The table below lists the mean nearest-neighbour distance, density and effective hole mass of 12 crystals that contain zirconium, calculated with LDA in CP2K 2026.2.

| crystal | mean nearest-neighbour distance (Å) | density (g/cm³) | hole mass (mₑ) |
|---|---|---|---|
| ZrGeO4 (Cmmm) | 1.92 | 5.827 | 1.7 |
| ZrSiGeSnO8 (Imm2) | 1.85 | 5.928 | 1.6 |
| ZrSi2GeN4O2 (P1) | 1.72 | 3.871 | 1.5 |
| ZrAl2O5 (Cmcm) | 1.87 | 4.318 | 1.1 |
| ZrTiAl4O10 (Amm2) | 1.85 | 4.082 | 1.1 |
| ZrSn2Pb3O9 (Amm2) | 2.07 | 8.915 | 0.9 |
| La2ZrZnO6 (R-3) | 2.12 | 6.872 | 0.9 |
| ZrSnPb2O6 (R3m) | 2.09 | 8.724 | 0.8 |
| ZrGePb2N4 (Cm) | 1.98 | 8.419 | 0.7 |
| ZrTiSn2O6 (P4mm) | 2.01 | 6.058 | 0.4 |
| Zr2CdHgS6 (R32) | 2.47 | 5.314 | 0.4 |
| ZrSnSe2S2 (P3m1) | 2.59 | 5.262 | 0.3 |

Of all entries, ZrGeO4 shows the largest effective hole mass and ZrSnSe2S2 the smallest, with values of 1.7 mₑ and 0.3 mₑ. The table shows a tendency for the effective hole mass to be smaller in crystals whose mean nearest-neighbour distance is larger. One counterexample is La2ZrZnO6, whose mean nearest-neighbour distance of 2.12 Å is larger than that of ZrTiSn2O6 (2.01 Å). Its effective hole mass of 0.9 mₑ is nevertheless larger than the 0.4 mₑ found for ZrTiSn2O6. The 9 crystals that contain oxygen have a mean effective hole mass of 1.1 mₑ, while the others average 0.5 mₑ.